Crystals of space group I4/mmm: volume per atom and net spin moment per atom

Using PBE+U as implemented in VASP 6.6.1, the volume per atom and net spin moment per atom were calculated for 14 crystals of space group I4/mmm. The results are shown below.

```
crystal       volume per atom (Å³)  net moment per atom (μB)
Ba2GdRu4Ge16                  21.0                      0.31
Rb2KVF6                       18.6                      0.00
K3VF6                         18.0                      0.00
Gd2Zr2Co4Ge7                  16.4                      0.97
Gd2Cu6As2P3                   16.3                      1.09
Ba3Cr2O6                      15.9                      0.55
GdMn4Zn8                      15.8                      0.31
Ba2SrCo2O6                    15.1                      0.00
Mn2Pb5BiO10                   15.1                      0.39
Sr5Fe2IrO10                   14.7                      0.12
Ba2SrCr2O7                    13.8                      0.33
Sr2MnSbO6                     13.0                      0.40
Sr2FeOsO6                     12.6                      0.00
LiNi6O6F                       9.3                      0.00
```

A mean net spin moment per atom of 0.67 μB is found for the 4 crystals that contain gadolinium, and one of 0.18 μB for the rest. Knowing the net spin moment per atom of a crystal here tells us little about its volume per atom.